# Table of elastic constant C44 and lattice parameter a for crystals with the Heusler structure

VASP 6.6.1 was used with PBE to calculate the elastic constant C44 and lattice parameter a of the 6 crystals with the Heusler structure tabulated below. Unlike the other columns, the mean atomic mass comes straight from the composition and involves no calculation of the crystal.

| crystal | C44 (GPa) | a (Å) | mean atomic mass (u) |
|---|---|---|---|
| Al2FeCo | 141 | 5.7167 | 42 |
| AlRu2Mo | 109 | 6.1148 | 81 |
| LiGa2Ru | 85 | 6.0675 | 62 |
| LiMg2Zn | 49 | 6.6258 | 30 |
| MgCd2Ag | 39 | 6.8607 | 89 |
| Li2TlPb | 17 | 7.0616 | 106 |

The highest elastic constant C44 in the table belongs to Al2FeCo (141 GPa), and the lowest to Li2TlPb (17 GPa). Sorting the table by lattice parameter a shows that the elastic constant C44 is mostly lower where the lattice parameter a is larger, though not in every case. AlRu2Mo and LiGa2Ru go against this tendency. The lattice parameter a of AlRu2Mo is larger (6.1148 Å compared with 6.0675 Å), but its elastic constant C44, at 109 GPa, is higher than the 85 GPa of LiGa2Ru. Averaged over the 3 entries that contain lithium, the elastic constant C44 is 50 GPa, compared with 96 GPa for the rest.